The following table summarises calculated longitudinal speed of sound, Poisson's ratio, shear modulus and transverse speed of sound for 8 crystals that contain tantalum, obtained with HISS in the unnamed code.

```
crystal           longitudinal speed of sound (km/s)  Poisson's ratio  shear modulus (GPa)  transverse speed of sound (km/s)
TaPd (R-3m)                                     4.36           0.3851                 52.0                               1.9
TaNb5 (F-43m)                                   5.28           0.3792                 52.8                               2.3
Ta5Nb (R-3m)                                    4.50           0.3507                 69.9                               2.2
TaNb (R-3m)                                     4.94           0.3487                 70.2                               2.4
ZrTa2SiC4 (P3m1)                                5.99           0.3415                 70.6                               2.9
HfTa2SiC4 (P3m1)                                5.65           0.3335                 76.5                               2.8
TaW2Mo (Heusler)                                5.24           0.3260                117.8                               2.7
TaV3C4 (Pm-3m)                                  9.09           0.2064                261.9                               5.5
```

Of the crystals listed, TaV3C4 has the highest shear modulus (261.9 GPa), while the lowest shear modulus belongs to TaPd (52.0 GPa). The Poisson's ratio and the shear modulus place the crystals in precisely opposite order, with no exception. The 3 crystals that contain carbon have a mean shear modulus of 136.3 GPa, while the mean for the remaining crystals is 72.5 GPa.